Calculations with r2SCAN in VASP 6.6.1 gave the effective electron masses listed here for 12 crystals that contain oxygen. All structures had first been relaxed with PBE. Unlike the other columns, the mean atomic mass was fixed by the formula alone.

```
crystal             mean atomic mass (u)  electron mass (mₑ)
CaHf2PbO6 (P4/mmm)                    70               0.697
KLaSn2O6 (Amm2)                       51               0.216
BaCaSn2O6 (P4/mmm)                    51               0.202
Hf2SiGeO8 (Cm)                        49               0.748
ZrHfGe2O8 (I-4m2)                     45               0.500
HfSiO4 (F-43m)                        45               0.644
GeSnO4 (P2_1)                         43               0.449
Mg2In2O5 (C2/m)                       40               0.278
Mg2HfTiO6 (Pmm2)                      37               0.503
InP3O9 (Cc)                           27               0.589
Si6GeSnO16 (Fmmm)                     26               0.382
Al3AsP2O12 (C2)                       23               0.818
```

The smallest effective electron mass in the table belonged to BaCaSn2O6 (0.202 mₑ), the largest to Al3AsP2O12 (0.818 mₑ). The values showed no evident connection between effective electron mass and mean atomic mass. Across the table, the 4 crystals that contain tin had a mean effective electron mass of 0.312 mₑ, and the others one of 0.597 mₑ.